Calculations with optB88-vdW, run in SIESTA 5.4.2, supply the electron affinity, band gap and ionisation energy of the 7 films that contain phosphorus in the table. The structures we use had previously been relaxed with a different method, PBEsol.

```
crystal	crystal structure	film	electron affinity (eV)	band gap (eV)	ionisation energy (eV)
GaBP2(11-20)	P3m1	7.0 Å	4.210	1.004	5.214
GaIn2P3(11-20)	P3m1	10.1 Å	4.132	1.101	5.233
GaP(11-20)	wurtzite	15.3 Å	3.955	1.390	5.345
Ga2InP3(010)	Imm2	5.9 Å	5.126	0.237	5.363
GaIn4P5(100)	Imm2	4.1 Å	3.620	1.773	5.394
AlGa2In2P5(010)	Imm2	4.0 Å	3.739	1.695	5.434
MgZnPI(11-20)	P3m1	8.5 Å	3.897	1.734	5.631
```

Of all entries, MgZnPI(11-20) shows the highest ionisation energy (5.631 eV), while GaBP2(11-20) shows the lowest (5.214 eV). The band gap and the ionisation energy mostly rise together in this table. GaIn2P3(11-20) and Ga2InP3(010) run against this trend: GaIn2P3(11-20) has the larger band gap (1.101 eV against 0.237 eV), yet its ionisation energy is lower, 5.233 eV against 5.363 eV.